### The volume per atom, elastic constant C13 and Young's modulus of crystals that contain carbon

Below are 9 crystals that contain carbon with their volume per atom, elastic constant C13 and Young's modulus, each calculated with MACE-MPA-0 using MACE.

| crystal | structure | volume per atom (Å³) | C13 (GPa) | Young's modulus (GPa) |
|---|---|---|---|---|
| Ta2NbC3 | I4/mmm | 11.3 | 189.90 | 518 |
| V4ZnPbC2 | P-6m2 | 13.2 | 111.71 | 177 |
| TaV4CN4 | P3m1 | 9.4 | 180.73 | 285 |
| HfNbAl4C5 | R3m | 11.7 | 111.01 | 279 |
| Hf4AlCdC2 | P-6m2 | 17.1 | 66.71 | 186 |
| MoC | WC type | 10.3 | 258.16 | 387 |
| Si2GeSnC2 | P3m1 | 15.8 | 72.98 | 94 |
| HfTa2CN2 | P-3m1 | 11.2 | 225.90 | 361 |
| NbCrC2 | P-6m2 | 10.0 | 233.56 | 300 |

On the whole, a higher elastic constant C13 goes with a smaller volume per atom, but not in every case. The trend does not hold for MoC and TaV4CN4. With 258.16 GPa against 180.73 GPa, MoC has the higher elastic constant C13, and still its volume per atom, at 10.3 Å³, is larger than that of TaV4CN4, at 9.4 Å³. Of all the crystals listed, MoC has the highest elastic constant C13 (258.16 GPa) and Hf4AlCdC2 the lowest (66.71 GPa).

Whether all of these crystals can actually be made is not something these calculations tell us. Some exist only on paper.